Computed linear thermal expansion coefficient at 300 K and effective electron mass for a set of crystals that contain phosphorus

The table below lists the linear thermal expansion coefficient at 300 K and effective electron mass of 9 crystals that contain phosphorus, calculated with r2SCAN in VASP 6.6.1.

| crystal | structure | linear thermal expansion at 300 K (×10⁻⁶/K) | electron mass (mₑ) |
|---|---|---|---|
| B3SbAsP | Cm | 3.88 | 0.291 |
| In3AsP2 | Imm2 | 4.95 | 0.051 |
| Ga3SbAsP | Cm | 5.91 | 0.063 |
| Al3SbAsP | Cm | 3.89 | 0.328 |
| AlIn4P5 | I-4m2 | 3.91 | 0.115 |
| GaP | zinc blende | 4.93 | 0.306 |
| Ga4SbAs2P | P-42m | 6.11 | 0.055 |
| InP | zinc blende | 4.68 | 0.075 |
| InP | wurtzite | 4.59 | 0.081 |

At 6.11 ×10⁻⁶/K, the linear thermal expansion coefficient at 300 K of Ga4SbAs2P is the largest in the set. At the other end, B3SbAsP has a linear thermal expansion coefficient at 300 K of 3.88 ×10⁻⁶/K. As a rule, though not in every case, the effective electron mass is smaller where the linear thermal expansion coefficient at 300 K is larger. GaP and AlIn4P5 go against this tendency. GaP has the larger linear thermal expansion coefficient at 300 K (4.93 ×10⁻⁶/K against 3.91 ×10⁻⁶/K), yet its effective electron mass is larger (0.306 mₑ against 0.115 mₑ). In3AsP2 and GaP have almost the same linear thermal expansion coefficient at 300 K (4.95 ×10⁻⁶/K and 4.93 ×10⁻⁶/K) but clearly different values of effective electron mass (0.051 mₑ and 0.306 mₑ). Calculations of this kind do not show whether all of these crystals can be made, and some of them exist only on paper.